The table below lists the density, density of states near the Fermi level and volume per atom of 11 crystals that contain zinc, calculated with PBEsol in VASP 6.6.1. The mean atomic mass is obtained from the formula of each compound and is therefore not an outcome of the calculations.

| crystal | density (g/cm³) | DOS within 0.2 eV of the Fermi level (states/eV per atom) | volume per atom (Å³) | mean atomic mass (u) |
|---|---|---|---|---|
| CsZn4Bi2As (P4/mmm) | 6.954 | 0.276 | 26.485 | 110.9 |
| La6ZnSiC2 (P4/mmm) | 6.010 | 0.992 | 26.274 | 95.1 |
| ZnSnTe2 (I4/mcm) | 6.995 | 0.450 | 26.072 | 109.8 |
| LuZnSn (Ima2) | 9.337 | 0.542 | 21.286 | 119.7 |
| Zn3SnS4 (Cmmm) | 5.228 | 0.163 | 17.592 | 55.4 |
| ZnPt2Sn (F-43m) | 14.627 | 0.496 | 16.299 | 143.6 |
| MgZnAg2 (Heusler) | 7.828 | 0.259 | 16.197 | 76.4 |
| Mn6Zn2SeC (P4/mmm) | 6.756 | 0.852 | 13.551 | 55.1 |
| Zn4Ni3Ag (Cmmm) | 9.128 | 0.388 | 12.404 | 68.2 |
| ZnGa2GeO6 (P-6m2) | 5.737 | 0.071 | 10.808 | 37.3 |
| ZnCu3O4 (Pmm2) | 6.211 | 0.527 | 10.695 | 40.0 |

Among the entries, CsZn4Bi2As has the largest volume per atom, at 26.485 Å³, and ZnCu3O4 has the smallest volume per atom, at 10.695 Å³. Crystals with a larger volume per atom tend to have a higher mean atomic mass as well, although the relation is not strict. A counterexample is provided by La6ZnSiC2 and ZnPt2Sn. The former has the larger volume per atom, 26.274 Å³ as opposed to 16.299 Å³, but the lower mean atomic mass, 95.1 u as opposed to 143.6 u. Another case of this kind concerns Zn3SnS4 and MgZnAg2. The volume per atom of Zn3SnS4, at 17.592 Å³, is larger than the 16.197 Å³ found for MgZnAg2. Nevertheless, its mean atomic mass is lower, with 55.4 u compared with 76.4 u. Although the volume per atom of ZnPt2Sn (16.299 Å³) is close to that of MgZnAg2 (16.197 Å³), the two differ clearly in mean atomic mass, with 143.6 u against 76.4 u.